### Computed Young's modulus and lattice parameter a for a set of crystals with the zinc-blende structure

The following table collects Young's modulus and lattice parameter a for 13 crystals with the zinc-blende structure. These are calculated values, obtained with PET-OMAD-S using UPET.

| crystal | Young's modulus (GPa) | a (Å) |
|---|---|---|
| YTe | 60.12 | 6.768 |
| PdTe | 15.59 | 5.972 |
| CuI | 41.34 | 5.957 |
| MgSe | 30.66 | 5.937 |
| RhTe | 19.72 | 5.861 |
| PtGe | 4.49 | 5.540 |
| PtSi | 21.11 | 5.368 |
| ZnS | 87.18 | 5.357 |
| InN | 136.95 | 4.991 |
| HfN | 198.15 | 4.863 |
| NbC | 152.47 | 4.803 |
| BAs | 254.72 | 4.778 |
| MgO | 130.49 | 4.580 |

- Crystals with a larger lattice parameter a tend to have a lower Young's modulus.
- We should not read too much into this tendency. For YTe the lattice parameter a is 6.768 Å and for PtGe it is 5.540 Å, so YTe has the larger lattice parameter a. Its Young's modulus, however, is higher, at 60.12 GPa against 4.49 GPa.
- The same kind of exception appears for HfN and MgO. Although the lattice parameter a of HfN (4.863 Å) is larger than that of MgO (4.580 Å), the Young's modulus of HfN (198.15 GPa) is higher than that of MgO (130.49 GPa).
- On average, the Young's modulus is 31.81 GPa for the 3 crystals that contain tellurium and 105.76 GPa for the rest.
- The lattice parameter a is almost the same for NbC and BAs, at 4.803 Å and 4.778 Å. Their Young's moduli, 152.47 GPa and 254.72 GPa, differ clearly.